**Values of shear modulus, formation energy, bulk modulus and longitudinal speed of sound for crystals that contain tin**

With PBE in the unnamed plane-wave code, the shear modulus, formation energy, bulk modulus and longitudinal speed of sound were calculated for 15 crystals that contain tin, and the table collects the results.

| crystal | shear modulus (GPa) | formation energy (eV/atom) | bulk modulus (GPa) | longitudinal speed of sound (km/s) |
|---|---|---|---|---|
| Si3SnO8 (P2/m) | 152.13 | -2.2279 | 243.1 | 9.41 |
| Mg2HfSnO6 (R3) | 88.48 | -2.5880 | 157.1 | 6.60 |
| Ca2SnO4 (Pbam) | 62.41 | -2.4697 | 116.8 | 6.56 |
| SnO2 (P4_2/mnm) | 84.32 | -1.6128 | 172.0 | 6.55 |
| HfGe2SnO8 (Cm) | 60.58 | -1.9929 | 162.1 | 6.21 |
| Si4Ge4SnC (Imm2) | 50.31 | 0.2465 | 77.9 | 5.81 |
| Ge3Sn3N8 (R3) | 58.63 | 0.2791 | 122.0 | 5.77 |
| Ge3Sn3N8 (P-6) | 51.84 | 0.2200 | 101.4 | 5.55 |
| ZnCdSnO4 (Pmma) | 47.95 | -1.3899 | 129.7 | 5.50 |
| HfTiNi2Sn2 (Pmn2_1) | 72.11 | -0.5720 | 125.0 | 5.03 |
| Mg2SnSe3 (P-3m1) | 31.64 | -0.9339 | 56.2 | 4.53 |
| LuSc3Au4Sn4 (P-43m) | 43.38 | -0.7725 | 88.1 | 3.96 |
| Cu3Au5Sn8 (C2/m) | 24.99 | -0.1342 | 74.9 | 3.29 |
| Hg2SnF6 (P-31m) | 12.43 | -1.6708 | 52.3 | 3.23 |
| NaLiSn4As4 (P2/m) | 14.35 | -0.2470 | 33.1 | 3.16 |

Crystals with a higher longitudinal speed of sound tend to have a higher shear modulus as well. A counterexample is Si4Ge4SnC, whose longitudinal speed of sound of 5.81 km/s is higher than the 5.03 km/s of HfTiNi2Sn2, while its shear modulus, 50.31 GPa, is lower than the 72.11 GPa found for HfTiNi2Sn2. A mean shear modulus of 82.64 GPa holds for the 6 crystals that contain oxygen, and one of 39.96 GPa for the others. In the table, the highest shear modulus belongs to Si3SnO8 (152.13 GPa) and the lowest shear modulus to Hg2SnF6 (12.43 GPa).

These calculations say nothing about whether all the crystals can be made. Some of them exist only on paper.